## Calculated mean nearest-neighbour distance, ionisation energy, electron affinity and surface energy of films with (001) faces

Below, the mean nearest-neighbour distance, ionisation energy, electron affinity and surface energy are listed for 10 films with (001) faces. These values were obtained from calculations with r2SCAN in VASP 6.6.1.

```
crystal       crystal structure    film  mean nearest-neighbour distance (Å)  ionisation energy (eV)  electron affinity (eV)  surface energy (J/m²)
Ta2CoO6(001)           P4_2/mnm   4.5 Å                                 1.87                     8.1                   6.930                   2.95
HfO2(001)              P4_2/mnm   6.4 Å                                 1.94                     6.7                   1.875                   1.85
SnO2(001)                  Pbcn   7.9 Å                                 2.02                     7.5                   6.344                   1.74
MgF2(001)                rutile   6.0 Å                                 1.89                     8.7                   1.506                   1.11
YNbO4(001)                 P2/c   7.9 Å                                 1.94                     7.5                   3.471                   1.04
GaInS3(001)                C2/m  21.0 Å                                 2.34                     5.8                   5.692                   0.77
YbTe(001)             rock salt  15.6 Å                                 3.11                     4.9                   2.926                   0.41
CsGaS2(001)                C2/c   5.5 Å                                 2.51                     5.0                   1.636                   0.40
PbF2(001)              P4_12_12  12.1 Å                                 2.29                     6.7                   2.037                   0.35
Cs2Se(001)                 Pnma  16.0 Å                                 3.53                     2.9                   0.809                   0.19
```

The ionisation energy is highest for MgF2(001) (8.7 eV) and lowest for Cs2Se(001) (2.9 eV). Where the mean nearest-neighbour distance is larger, the ionisation energy is mostly lower. An exception is seen with SnO2(001) and HfO2(001): SnO2(001) has the larger mean nearest-neighbour distance (2.02 Å against 1.94 Å), yet its ionisation energy (7.5 eV) is higher than that of HfO2(001) (6.7 eV). The mean ionisation energy is 7.5 eV among the 4 crystals that contain oxygen and 5.7 eV among the others.